**Calculated volume per atom and density of crystals that contain phosphorus**

What follows is a table of volume per atom and density for 12 crystals that contain phosphorus, computed with MACE at the MACE-MPA-0+D3(BJ) level. The mean atomic mass in the table is not a result of the calculations but follows directly from the chemical formula.

\begin{tabular}{lrrrr}
\hline
crystal & structure & volume per atom (Å³) & mean atomic mass (u) & density (g/cm³) \\
\hline
LuPO4 & I4\_1/amd & 11.425 & 44.99 & 6.539 \\
GePbAsP & R3m & 28.851 & 96.43 & 5.550 \\
B2SbP & R3m & 14.712 & 43.59 & 4.920 \\
Zn3P2 & P4\_2/nmc & 18.066 & 51.62 & 4.744 \\
GaIn3P4 & P-43m & 24.473 & 67.26 & 4.564 \\
Ba2Ca2BiPS & I4mm & 32.626 & 89.55 & 4.558 \\
AlGa3In4As2P6 & Pm & 23.623 & 64.44 & 4.530 \\
Al2In2As3P & Pmm2 & 24.749 & 67.42 & 4.523 \\
Cd2PCl & P3m1 & 27.247 & 72.81 & 4.437 \\
Be2SiGeAs2P2 & P1 & 17.783 & 41.32 & 3.858 \\
AlInP2 & P3m1 & 22.915 & 50.94 & 3.691 \\
B3PN2 & Amm2 & 10.857 & 15.24 & 2.330 \\
\hline
\end{tabular}

Of all entries, Ba2Ca2BiPS has the largest volume per atom, at 32.626 Å³, while B3PN2 has the smallest volume per atom, at 10.857 Å³. The volumes per atom and mean atomic masses in the table broadly rise together, so that a crystal with a larger volume per atom usually also has a higher mean atomic mass. Set against LuPO4, Be2SiGeAs2P2 breaks the pattern: with 17.783 Å³ its volume per atom is larger than the 11.425 Å³ of LuPO4, but with 41.32 u its mean atomic mass is lower than the 44.99 u of LuPO4.